### Crystals of space group R3m: mean nearest-neighbour distance, elastic constant C44 and elastic constant C11

For 11 crystals of space group R3m we list here the mean nearest-neighbour distance, elastic constant C44 and elastic constant C11, which were obtained from calculations with PET-OMat-S, carried out in UPET.

| crystal | mean nearest-neighbour distance (Å) | C44 (GPa) | C11 (GPa) |
|---|---|---|---|
| CdNiSe2 | 2.425 | 3.9 | 73.06 |
| Al3AsSe3 | 2.586 | 4.6 | 59.78 |
| NaZrS2 | 2.675 | 21.7 | 112.41 |
| ZrSiC2 | 1.989 | 23.1 | 262.41 |
| Al2In3P4N | 2.365 | 32.5 | 129.00 |
| Si4Ge7Sn3 | 2.485 | 32.6 | 106.86 |
| VAlC2 | 1.909 | 50.8 | 255.03 |
| TaGeC2 | 2.042 | 51.4 | 309.66 |
| CoNi2Pd2 | 2.559 | 66.3 | 301.68 |
| Hf2CoNiSi2 | 2.488 | 80.9 | 246.04 |
| Nb3V3Ru2 | 2.661 | 92.1 | 299.46 |

If one sets the elastic constant C11 against the mean nearest-neighbour distance, no consistent pattern emerges for these crystals. NaZrS2, with a mean nearest-neighbour distance of 2.675 Å, and Nb3V3Ru2, with 2.661 Å, are hardly to be told apart by this measure, but their elastic constants C11, 112.41 GPa and 299.46 GPa, are clearly different. The mean nearest-neighbour distances range from 1.909 Å for VAlC2 up to 2.675 Å for NaZrS2.